**Calculated c-axis Drude plasma energy and density of states near the Fermi level of crystals that contain copper**

Below are the c-axis Drude plasma energy and density of states near the Fermi level of 18 crystals that contain copper. All values come from r2SCAN calculations run in the unnamed code.

```
crystal,structure,c-axis Drude plasma energy (eV),DOS within 0.2 eV of the Fermi level (states/eV per atom)
Al2Cu,P4/mmm,8.91,0.26
AlCu3,I4/mmm,8.35,0.30
CuAgSn2,P3m1,8.11,0.43
Ga2Cu3Ag,P3m1,7.88,0.28
In2CuAg,P3m1,7.83,0.33
In4CuAu,P4/mmm,7.36,0.32
Al4CuPt,I422,6.41,0.36
Cu2AgIr,P4/mmm,6.19,0.56
CuAgSb2,P-3m1,5.99,0.42
InNiCu2,P4/mmm,5.81,0.46
Ga2CuIr,P4/mmm,5.57,0.35
Cu2Ru,CdI2 type,5.52,0.78
AlCuPt2,P4/mmm,5.25,0.18
Al2CuRu3,P4/mmm,4.86,1.07
CuPt4Ir,I422,4.60,1.12
HfTaCu2,P-6m2,4.30,0.79
Y3Zn2Cu,P4/mmm,3.53,0.76
TiCuIrW,P4mm,2.79,0.67
```

Of all the crystals listed, CuPt4Ir has the highest density of states near the Fermi level at 1.12 states/eV per atom, while AlCuPt2 has the lowest at 0.18 states/eV per atom. The c-axis Drude plasma energy and the density of states near the Fermi level mostly move in opposite directions here. A crystal with a higher c-axis Drude plasma energy usually has a lower density of states near the Fermi level. For CuAgSn2 against AlCuPt2 it works the other way: the higher c-axis Drude plasma energy belongs to CuAgSn2 (8.11 eV against 5.25 eV), but the density of states near the Fermi level of CuAgSn2 is higher (0.43 states/eV per atom against 0.18 states/eV per atom). Ga2CuIr and Cu2Ru have nearly the same c-axis Drude plasma energy (5.57 eV and 5.52 eV), but clearly different densities of states near the Fermi level: 0.35 states/eV per atom for Ga2CuIr and 0.78 states/eV per atom for Cu2Ru.